**Crystals that contain gallium: density and mean nearest-neighbour distance**

This table covers 11 crystals that contain gallium. The columns give density and mean nearest-neighbour distance, calculated with MACE-MPA-0+D3(BJ) in MACE. No calculation is needed for the mean atomic mass. The formula gives it.

| crystal | density (g/cm³) | mean nearest-neighbour distance (Å) | mean atomic mass (u) |
|---|---|---|---|
| Al2GaBN4 (Amm2) | 3.080 | 1.6698 | 23.82 |
| GaB3AsN3 (Pmm2) | 3.698 | 1.5520 | 27.39 |
| Ba2Al3GaO8 (P3) | 4.248 | 1.9247 | 39.52 |
| ScGaIn2O6 (R3) | 6.164 | 2.0542 | 44.03 |
| SrYGaO4 (I4mm) | 5.811 | 2.0711 | 44.32 |
| AlGa3P4 (P-43m) | 3.694 | 2.3598 | 45.01 |
| Ga2BiN3 (Imm2) | 7.812 | 2.0209 | 65.07 |
| Lu3GaO6 (R3) | 9.239 | 2.0776 | 69.06 |
| GaCuBr4 (C2/m) | 5.035 | 2.5694 | 75.48 |
| Ga2CuAgSe4 (I-4) | 5.609 | 2.4432 | 78.34 |
| GaIn3Se2S2 (R3m) | 4.876 | 2.5579 | 79.53 |

Crystals with a larger mean nearest-neighbour distance mostly have a higher mean atomic mass as well. SrYGaO4 and Ga2BiN3 break the trend. The mean nearest-neighbour distance is larger for SrYGaO4 (2.0711 Å) than for Ga2BiN3 (2.0209 Å). The mean atomic mass is lower for SrYGaO4 (44.32 u) than for Ga2BiN3 (65.07 u). The mean nearest-neighbour distance is largest for GaCuBr4 (2.5694 Å) and smallest for GaB3AsN3 (1.5520 Å).